The table below lists the maximum zone-centre phonon frequency without LO shift, Poisson's ratio, lattice parameter a and Young's modulus of 6 crystals of space group Im-3m, all calculated with PET-OMAD-S in UPET 0.3.1.

\begin{tabular}{lrrrr}
\hline
crystal & max. phonon at Γ, no LO shift (cm⁻¹) & Poisson's ratio & a (Å) & Young's modulus (GPa) \\
\hline
Cd7Pt3 & 196 & 0.4119 & 9.3746 & 47.1 \\
Zn7Pt3 & 246 & 0.4473 & 8.7202 & 29.0 \\
Zr4Pt7Ge6 & 247 & 0.3877 & 8.2501 & 116.2 \\
K3W4O12 & 804 & 0.2551 & 7.7848 & 319.4 \\
ReW3O12 & 992 & 0.2765 & 7.5858 & 318.5 \\
Re3MoO12 & 953 & 0.2720 & 7.5168 & 328.1 \\
\hline
\end{tabular}

The maximum zone-centre phonon frequency without LO shift is highest for ReW3O12, at 992 cm⁻¹, and lowest for Cd7Pt3, at 196 cm⁻¹. There is a general tendency in the table for the lattice parameter a to decrease as the maximum zone-centre phonon frequency without LO shift increases.

Contrary to this tendency, ReW3O12 has a higher maximum zone-centre phonon frequency without LO shift than Re3MoO12 (992 cm⁻¹ against 953 cm⁻¹), while its lattice parameter a is larger (7.5858 Å against 7.5168 Å). For the 3 crystals in the table that contain oxygen, the maximum zone-centre phonon frequency without LO shift averages 916 cm⁻¹. The other crystals have a mean maximum zone-centre phonon frequency without LO shift of 230 cm⁻¹.